## Results for crystals of four elements: band gap, mean nearest-neighbour distance, effective electron mass and effective hole mass

The table below lists the band gap, mean nearest-neighbour distance, effective electron mass and effective hole mass of 8 crystals of four elements, which I calculated with WC in GPAW.

```
crystal     structure  band gap (eV)  mean nearest-neighbour distance (Å)  electron mass (mₑ)  hole mass (mₑ)
MgHgTeSe         P3m1          0.328                                2.677               0.050           0.116
Ga2In2AsP3       Amm2          0.519                                2.441               0.052           0.116
Zn3CdSe3S         R3m          1.070                                2.406               0.096           0.240
AlCu2BSe4         I-4          1.345                                2.199               0.131           0.394
MgZnCdS3         P3m1          1.603                                2.393               0.168           0.462
ScAlGa2N4        P3m1          2.442                                1.959               0.235           0.570
AlPSe2S2           C2          1.418                                2.156               0.594           0.745
ScPSe2S2           C2          0.816                                2.180               0.813           1.086
```

The mean nearest-neighbour distance and the effective electron mass tended to move in opposite directions: where the mean nearest-neighbour distance was larger, the effective electron mass was mostly smaller. This did not hold for ScPSe2S2 compared with ScAlGa2N4. With a larger mean nearest-neighbour distance of 2.180 Å against 1.959 Å, ScPSe2S2 still had a larger effective electron mass, 0.813 mₑ against 0.235 mₑ. In terms of mean nearest-neighbour distance, MgHgTeSe was at the top with 2.677 Å and ScAlGa2N4 at the bottom with 1.959 Å.